## Effective electron mass and minimum direct gap of crystals of three elements

Using SIESTA 5.4.2 with LDA, the effective electron mass and minimum direct gap were calculated for 17 crystals of three elements. The table shows the results. Structures were not relaxed with the method used here but earlier, with PBEsol. The mean atomic mass is not a result of the calculations. It follows directly from the formula.

| crystal | electron mass (mₑ) | minimum direct gap (eV) | mean atomic mass (u) |
|---|---|---|---|
| Al2InSb3 (I-4m2) | 0.05 | 0.695 | 89 |
| GaSbSe3 (Cc) | 0.38 | 0.845 | 86 |
| HfSO (P2_13) | 0.84 | 3.347 | 76 |
| TaAgO3 (cubic perovskite) | 0.33 | 2.059 | 67 |
| ZnSnP2 (I-42d) | 0.07 | 0.860 | 62 |
| Na3AsSe3 (P2_13) | 1.74 | 2.025 | 54 |
| Sc3In5N8 (P222) | 0.26 | 1.446 | 51 |
| Ge3Sn3N8 (P-6) | 0.17 | 0.813 | 49 |
| GeSn3O8 (Pmmm) | 0.16 | 0.435 | 46 |
| Ge5SnN8 (Pm) | 0.22 | 1.556 | 42 |
| Ca4PdS6 (R-3c) | 0.33 | 0.623 | 42 |
| AlInO3 (R3c) | 0.29 | 2.405 | 38 |
| LiGaS2 (Pmn2_1) | 0.28 | 1.473 | 35 |
| Al2InN3 (I-4m2) | 0.22 | 1.937 | 35 |
| Na3Ca2Cl7 (I4/mmm) | 0.51 | 3.532 | 33 |
| Ge2SiN4 (Cc) | 0.33 | 2.732 | 33 |
| Si5CN8 (I-4) | 0.55 | 2.466 | 19 |

The minimum direct gap ranges from 0.435 eV for GeSn3O8 to 3.532 eV for Na3Ca2Cl7. A larger effective electron mass mostly goes with a larger minimum direct gap in this table. Against this tendency, Ca4PdS6 has a larger effective electron mass than Ge5SnN8 (0.33 mₑ against 0.22 mₑ) and still a smaller minimum direct gap (0.623 eV against 1.556 eV).